The table below lists the mean nearest-neighbour distance, work function and density of states near the Fermi level of 9 films with (11-20) faces. All values were calculated with PBE in VASP.

| crystal | crystal structure | film | mean nearest-neighbour distance (Å) | work function (eV) | DOS within 0.2 eV of the Fermi level (states/eV per atom) |
|---|---|---|---|---|---|
| Si3GeSnC3(11-20) | P3m1 | 8.5 Å | 1.9570 | 4.609 | 0.301 |
| WMoN2(11-20) | P3m1 | 7.4 Å | 1.9928 | 4.179 | 0.476 |
| TaNb2N3(11-20) | – | 9 Å, Ta at the surface | 2.1546 | 4.482 | 0.570 |
| Co2Rh(11-20) | CdI2 type | 6.5 Å | 2.4241 | 4.421 | 1.316 |
| AlCu(11-20) | R-3m | 7.0 Å | 2.5574 | 4.427 | 0.330 |
| PdPtTe2(11-20) | R3m | 8.0 Å | 2.6129 | 4.787 | 0.616 |
| Ir(11-20) | hcp | 6.9 Å | 2.6179 | 4.930 | 1.650 |
| SrAlGe(11-20) | P-6m2 | 4.3 Å | 2.7482 | 3.425 | 0.990 |
| Zr(11-20) | hcp | 9.7 Å | 3.0596 | 3.118 | 1.107 |

When the crystals were compared, those with a higher density of states near the Fermi level mostly also had a larger mean nearest-neighbour distance. An exception to this was TaNb2N3(11-20): its density of states near the Fermi level (0.570 states/eV per atom) was higher than that of AlCu(11-20) (0.330 states/eV per atom), but its mean nearest-neighbour distance (2.1546 Å) was smaller than that of AlCu(11-20) (2.5574 Å).